Using PBE as implemented in GPAW, the density of states near the Fermi level, maximum atomic spin moment and Fermi velocity of 14 crystals of three elements were calculated. The results are shown below.

```
crystal     structure  DOS within 0.2 eV of the Fermi level (states/eV per atom)  max. spin moment of an atom (μB)  mean Fermi velocity (×10⁵ m/s)
CdCo2Hg       Heusler                                                      1.882                             1.074                           1.614
FeNi2Pt         P-3m1                                                      1.172                             2.752                           2.887
CoNi2Cu          P4mm                                                      1.084                             1.730                           2.633
NiAg2Pt          P3m1                                                      0.987                             0.729                           3.161
MnAl2Fe        P4/mmm                                                      0.925                             2.111                           2.438
VNiP     half-Heusler                                                      0.878                             1.515                           1.678
TaMn2Al       Heusler                                                      0.780                             1.146                           2.215
VWN2           P4/mmm                                                      0.729                             0.923                           4.234
Fe2NiPt          Cmmm                                                      0.632                             2.739                           4.290
Ga2FeAg          Amm2                                                      0.575                             2.338                           3.525
Mn2PbSb         P-6m2                                                      0.545                             3.222                           4.849
SrFeO2         P4/mmm                                                      0.496                             2.857                           3.229
MnInCu2       Heusler                                                      0.356                             3.557                           7.599
MnAuSi   half-Heusler                                                      0.211                             3.779                           9.427
```

Taken as a whole, the table shows a tendency for the density of states near the Fermi level to be lower in crystals whose maximum atomic spin moment is larger. Not every pair follows the pattern. For FeNi2Pt and VWN2, the maximum atomic spin moments are 2.752 μB and 0.923 μB, so FeNi2Pt has the larger maximum atomic spin moment, yet the densities of states near the Fermi level are 1.172 states/eV per atom and 0.729 states/eV per atom, and the density of states near the Fermi level of FeNi2Pt is the higher one. For the 5 crystals in the table that contain manganese, the mean maximum atomic spin moment comes to 2.763 μB. The remaining crystals have a mean of 1.851 μB. At 3.779 μB, the maximum atomic spin moment of MnAuSi is the largest listed here. The smallest value, 0.729 μB, is that of NiAg2Pt.